For 11 crystals that contain phosphorus, the Young's modulus and elastic constant C11 were obtained from GFN1-xTB calculations in tblite 0.8.0 and are collected in the following table.

| crystal | Young's modulus (GPa) | C11 (GPa) |
|---|---|---|
| In6AsP5 (R3) | 64 | 98.4 |
| Ga2InAs2P (I-4m2) | 70 | 107.0 |
| Ga4SbAsP2 (P-42m) | 77 | 92.0 |
| Al3In2P5 (R3m) | 79 | 113.3 |
| Ga3As2P (I-4m2) | 81 | 108.5 |
| Al4AsP3 (P-4m2) | 90 | 124.2 |
| Al4As2PN (I-4) | 91 | 108.7 |
| Al5AsP4 (I-4m2) | 92 | 125.2 |
| Al6AsP5 (P-4m2) | 92 | 125.2 |
| AlB3P2N2 (R3m) | 242 | 292.6 |
| B3PN2 (I-4m2) | 543 | 621.4 |

The Young's modulus ranges from 64 GPa for In6AsP5 to 543 GPa for B3PN2. On the whole, crystals with a higher Young's modulus are found to have a higher elastic constant C11. A deviation is observed for Ga4SbAsP2 compared with In6AsP5. Its Young's modulus is higher (77 GPa against 64 GPa), but its elastic constant C11 (92.0 GPa) is lower than that of In6AsP5 (98.4 GPa). The mean Young's modulus amounts to 292 GPa for the 3 crystals that contain nitrogen and to 81 GPa for the others.